Calculated mean nearest-neighbour distance, surface energy and work function of films with (10-11) faces

Using the unnamed code at the PBEsol level, we have calculated the mean nearest-neighbour distance, surface energy and work function of 12 films with (10-11) faces. The results are collected in the table below.

```
crystal        crystal structure    film  mean nearest-neighbour distance (Å)  surface energy (J/m²)  work function (eV)
SiC4(10-11)                 R-3m   4.8 Å                                1.519                   1.73               4.905
TiB2(10-11)               P6/mmm   8.1 Å                                1.910                   3.48               4.641
ZrB2(10-11)               P6/mmm   6.5 Å                                1.993                   3.15               4.050
ZrO(10-11)                 P-62m   5.2 Å                                2.091                   1.72               3.237
Zr3O2(10-11)                R-3c   6.9 Å                                2.151                   1.86               2.961
Ta6V7(10-11)                R-3m   4.3 Å                                2.462                   3.00               4.195
Pt3Ru2(10-11)               R-3m   9.4 Å                                2.620                   2.65               5.179
Ag4Te3(10-11)               R-3m   3.6 Å                                2.629                   0.36               5.391
AlAu4(10-11)                R-3m   7.7 Å                                2.637                   1.01               4.869
Ir3W(10-11)             P6_3/mmc  12.9 Å                                2.639                   3.68               5.003
Ti(10-11)                 P6/mmm  20.5 Å                                2.648                   2.21               4.050
Ag(10-11)               P6_3/mmc  11.4 Å                                2.822                   1.10               4.502
```

The data provide no clear evidence of a correlation between the mean nearest-neighbour distance and the surface energy. For Pt3Ru2(10-11) and Ag4Te3(10-11), the mean nearest-neighbour distance differs only slightly (2.620 Å versus 2.629 Å), while the surface energy differs clearly (2.65 J/m² versus 0.36 J/m²). The highest surface energy in the table belongs to Ir3W(10-11) (3.68 J/m²), and the lowest to Ag4Te3(10-11) (0.36 J/m²).